The maximum gap near the Fermi level and maximum atomic spin moment of point defects in crystals that contain manganese

The table below gives the maximum gap near the Fermi level and maximum atomic spin moment of 6 point defects in crystals that contain manganese. All values come from PBE+U calculations carried out in SIESTA. Before these calculations, we relax the crystal structures with PBE.

| crystal | crystal structure | defect | max. gap near the Fermi level (eV) | max. spin moment of an atom (μB) |
|---|---|---|---|---|
| LiMnF3 | P6_322 | F interstitial, cell of 31 atoms | 3.24 | 4.733 |
| LiNbMnO4 | P4_322 | F-doped, cell of 28 atoms | 2.49 | 4.630 |
| MnZnF4 | Cmmm | Mn vacancy, cell of 23 atoms | 2.29 | 4.735 |
| SrMn2O4 | I4_1/a | Zn-doped, cell of 28 atoms | 2.21 | 3.786 |
| Ti3MnO8 | P6_3mc | Sn-doped, cell of 24 atoms | 2.18 | 3.162 |
| Mn3Zn2O8 | P6_3mc | Al-doped, cell of 26 atoms | 0.82 | 3.326 |

Crystals with a larger maximum atomic spin moment mostly have a larger maximum gap near the Fermi level as well. Compare the Mn vacancy in MnZnF4 with the F interstitial in LiMnF3. The maximum atomic spin moment of the Mn vacancy in MnZnF4 is larger (4.735 μB against 4.733 μB), while its maximum gap near the Fermi level is smaller (2.29 eV against 3.24 eV).